Listed here are 8 crystals that contain palladium with their elastic constant C44, transverse speed of sound, density and longitudinal speed of sound, all calculated at the MACE-MPA-0 level using MACE 0.3.16.

| crystal | structure | C44 (GPa) | transverse speed of sound (km/s) | density (g/cm³) | longitudinal speed of sound (km/s) |
|---|---|---|---|---|---|
| AlPd2Si2 | P-3m1 | 21.0 | 1.65 | 6.29 | 4.8 |
| TiPdSi | P-62m | 105.3 | 3.18 | 6.80 | 6.0 |
| Eu3In4Pd4 | I-43m | 18.3 | 1.34 | 7.93 | 3.2 |
| NbPdSi | P-62m | 128.9 | 3.01 | 8.39 | 5.9 |
| YPdBi | half-Heusler | 27.8 | 1.87 | 8.80 | 3.6 |
| Pd6Si2Ge | P-62m | 83.1 | 2.11 | 9.55 | 4.8 |
| CoNi2Pd | P3m1 | 68.2 | 2.91 | 9.58 | 5.6 |
| PdPt3Si4 | I4mm | 71.5 | 2.43 | 11.64 | 4.9 |

In this table there is no clear relation between density and elastic constant C44. Of these crystals, PdPt3Si4 has the highest density, at 11.64 g/cm³, whilst AlPd2Si2 has the lowest density, at 6.29 g/cm³.